## Films with (100) faces compared by band gap and ionisation energy

Here we have 15 films with (100) faces. For each one, the band gap and ionisation energy were calculated with LDA in SIESTA 5.4.2.

```
crystal,crystal structure,film,band gap (eV),ionisation energy (eV)
SnSiO4(100),P-42_1m,8.9 Å,1.825,7.8
B3PN2(100),Imm2,6.9 Å,1.386,6.1
GeSn(100),Pmna,"4.3 Å, H-capped",1.516,5.0
TaAlO4(100),I-4m2,7.6 Å,3.034,7.2
ZrHfO4(100),Pmmn,3.5 Å,3.563,6.2
Ga2O3(100),C2/m,17.9 Å,2.288,7.4
Ca2SnO4(100),Pbam,8.6 Å,1.747,5.8
ZnSiO3(100),C2/m,11.8 Å,1.743,6.8
BaZnAsF(100),P4/nmm,8.4 Å,1.117,3.6
MgF2(100),rutile,13.9 Å,6.394,9.4
HfTiO4(100),I-4m2,3.9 Å,3.711,7.3
GaInTeS(100),Pmn2_1,8.2 Å,0.493,5.5
Al2Ga2InP5(100),Imm2,7.8 Å,1.048,5.4
SiSn(100),Pmma,"4.1 Å, H-capped",1.811,5.0
ZnO(100),P4_2/mnm,11.0 Å,1.282,5.9
```

In the table, MgF2(100) has the highest ionisation energy. That value is 9.4 eV. At the other end sits BaZnAsF(100), with 3.6 eV. Now compare the band gap with the ionisation energy. Crystals whose band gap is larger mostly have a higher ionisation energy too. This is a tendency, not a strict rule. Compare SiSn(100) with ZnO(100). The band gap is 1.811 eV for SiSn(100) and 1.282 eV for ZnO(100). The ionisation energy is 5.0 eV for SiSn(100) and 5.9 eV for ZnO(100). So here the trend breaks, since the ionisation energy of SiSn(100) is lower. One more exception involves ZrHfO4(100) and SnSiO4(100). On band gap, ZrHfO4(100) is ahead with the larger value: 3.563 eV against 1.825 eV. On ionisation energy, though, ZrHfO4(100) comes out lower: 6.2 eV against 7.8 eV. Compare SnSiO4(100) and SiSn(100). Their band gap is nearly the same, 1.825 eV and 1.811 eV. Their ionisation energy is clearly different, 7.8 eV and 5.0 eV.